Using VASP 6.6.1, we computed the density and volume per atom of 16 crystals of space group P4/mmm that contain oxygen at the PBEsol level. The results are listed in the table. The mean atomic mass is included for reference and is fixed by the formula, independent of the calculations.

```
crystal    density (g/cm³)  volume per atom (Å³)  mean atomic mass (u)
LuBi2IO4             9.178                 17.73                    98
GaPb2SbO6            9.303                 12.53                    70
Cd2SO                6.846                 16.55                    68
ScPb2AsO6            8.413                 12.44                    63
Zr2AuSbO6            7.388                 13.42                    60
BaEuZr2O6            6.568                 14.35                    57
CaHf2ZnO6            6.993                 13.26                    56
BaTi2PbO6            7.208                 12.35                    54
BaHfTi2O6            7.251                 11.62                    51
Ba2NbAlO6            6.366                 12.80                    49
LiLaSn2O6            6.045                 13.17                    48
OsTcO6               6.138                 12.99                    48
BaZrCo2O6            7.088                 10.36                    44
CdCoO3               7.114                 10.24                    44
Ca2VInO6             4.625                 12.28                    34
Ca2MnCoO6            4.731                 10.18                    29
```

In general, the volume per atom increases with the mean atomic mass, so that a higher mean atomic mass mostly goes along with a larger volume per atom. This trend is not without exceptions. GaPb2SbO6 has a higher mean atomic mass than BaEuZr2O6 (70 u against 57 u), yet its volume per atom is smaller (12.53 Å³ against 14.35 Å³). Values of the volume per atom span the interval between 10.18 Å³, found for Ca2MnCoO6, and 17.73 Å³, found for LuBi2IO4. Averaged over the 3 crystals that contain cobalt, the volume per atom is 10.26 Å³, against 13.50 Å³ for the others. It should be kept in mind that such calculations do not establish whether every one of these crystals can be synthesised, and several exist only on paper.